In this exercise we examine 17 films that contain aluminium. The table reports their electron affinity, band gap and ionisation energy, each calculated with PBEsol as implemented in SIESTA. The structures on which these results rest had been relaxed with r2SCAN beforehand.

| crystal | crystal structure | film | electron affinity (eV) | band gap (eV) | ionisation energy (eV) |
|---|---|---|---|---|---|
| ScAl2GaO6(10-10) | P-3m1 | 8.2 Å | 3.72 | 2.50 | 6.22 |
| Al2CO(11-20) | P-6m2 | 8.6 Å | 2.78 | 2.32 | 5.10 |
| Al5As3P2(100) | I-4m2 | 4.0 Å | 3.50 | 2.05 | 5.56 |
| Ga3AlAs4(11-20) | P3m1 | 4.0 Å | 3.64 | 1.89 | 5.53 |
| AlGa2As2P(010) | Cm | 4.0 Å | 3.61 | 1.86 | 5.46 |
| AlGa2N3(100) | Cmc2_1 | 4.7 Å | 3.95 | 1.49 | 5.44 |
| Al3AsPN(010) | Imm2 | 3.7 Å | 3.58 | 1.31 | 4.89 |
| Al2Ga3Sb5(100) | Imm2 | 4.3 Å | 3.62 | 1.24 | 4.86 |
| AlAs(110) | zinc blende | 8.0 Å | 4.16 | 1.17 | 5.33 |
| AlGa2As3(010) | Imm2 | 12.1 Å | 4.11 | 0.95 | 5.06 |
| Sc3Al2N5(100) | C2/m | 13.2 Å | 2.96 | 0.86 | 3.82 |
| Al2In2P3N(11-20) | P3m1 | 9.6 Å | 4.33 | 0.84 | 5.17 |
| AlGaIn2P4(010) | Cm | 6.0 Å | 4.77 | 0.60 | 5.36 |
| InAlN2(11-20) | R3m | 5.0 Å | 4.31 | 0.48 | 4.79 |
| AlGaInAs3(11-20) | P3m1 | 6.2 Å | 4.70 | 0.44 | 5.14 |
| AlInSbP(11-20) | R3m | 6.4 Å | 4.61 | 0.42 | 5.03 |
| Al3GaBiAs3(11-20) | R3m | 10.3 Å | 4.19 | 0.38 | 4.58 |

The largest band gap in the table belongs to ScAl2GaO6(10-10) (2.50 eV), the smallest to Al3GaBiAs3(11-20) (0.38 eV). On the whole, crystals with a larger electron affinity have a smaller band gap. The tendency does not hold in every case. Compare ScAl2GaO6(10-10) and Sc3Al2N5(100): the former has the larger electron affinity (3.72 eV against 2.96 eV), but its band gap is larger (2.50 eV against 0.86 eV).